For 6 crystals that contain boron, longitudinal speed of sound, elastic constant C44 and estimated Vickers hardness were calculated with PBE+D3, using CP2K. The results are tabulated below. The mean atomic mass column comes from the chemical formula, not from the calculations.

<table>
<tr><th>crystal</th><th>structure</th><th>mean atomic mass (u)</th><th>longitudinal speed of sound (km/s)</th><th>C44 (GPa)</th><th>estimated Vickers hardness (GPa)</th></tr>
<tr><td>In2BP3</td><td>I-4m2</td><td>55.56</td><td>5.423</td><td>45</td><td>5.9</td></tr>
<tr><td>AlBSbAs</td><td>R3m</td><td>58.62</td><td>5.704</td><td>46</td><td>8.3</td></tr>
<tr><td>GaBSbAs</td><td>R3m</td><td>69.30</td><td>5.253</td><td>49</td><td>8.6</td></tr>
<tr><td>GaBP2</td><td>R3m</td><td>35.62</td><td>7.601</td><td>75</td><td>12.3</td></tr>
<tr><td>B4SbAs3</td><td>P-43m</td><td>48.72</td><td>7.030</td><td>131</td><td>17.0</td></tr>
<tr><td>BAs</td><td>zinc blende</td><td>42.87</td><td>7.633</td><td>147</td><td>19.2</td></tr>
</table>

BAs has the highest longitudinal speed of sound, 7.633 km/s. GaBSbAs has the lowest, 5.253 km/s. Crystals with a higher mean atomic mass mostly have a lower longitudinal speed of sound. The tendency does not hold for AlBSbAs and In2BP3. Despite a higher mean atomic mass (58.62 u against 55.56 u), AlBSbAs has a higher longitudinal speed of sound, 5.704 km/s against 5.423 km/s.